# Extinction coefficient at 589 nm, refractive index at 193 nm, reflectance at 589 nm and shear modulus of crystals that contain copper: calculated values

For 9 crystals that contain copper, the extinction coefficient at 589 nm, refractive index at 193 nm, reflectance at 589 nm and shear modulus were calculated with PBEsol using VASP 6.6.1, and the values are given below.

```
crystal     structure  extinction coefficient at 589 nm  refractive index at 193 nm  reflectance at 589 nm (%)  shear modulus (GPa)
Cu2HgGeTe4      I-42m                              1.25                       1.417                      34.24                21.17
CdCu2SiSe4      I-42m                              0.86                       2.030                      31.78                25.24
CuGeP2          I-42d                              0.98                       1.507                      25.50                18.95
AlGaCu2Se4        I-4                              1.19                       2.233                      33.93                30.11
CuBS2           I-42d                              0.01                       2.581                      29.23                67.34
Ba2CuO3          Immm                              0.45                       2.195                      16.62                41.34
ZnCuO2           P3m1                              0.67                       1.795                       9.34                30.65
ZnCu2SiSe4      I-42m                              0.73                       2.131                      30.55                29.97
TlCuS2          P-4m2                              1.31                       1.763                      28.14                22.06
```

Where the shear modulus is higher, the refractive index at 193 nm is mostly higher too. This tendency is not followed by ZnCuO2 and ZnCu2SiSe4. Although ZnCuO2 has the higher shear modulus (30.65 GPa, compared with 29.97 GPa for ZnCu2SiSe4), its refractive index at 193 nm of 1.795 is lower than the 2.131 of ZnCu2SiSe4. For CuBS2 a shear modulus of 67.34 GPa was obtained, the highest in the set, and for CuGeP2 one of 18.95 GPa, the lowest.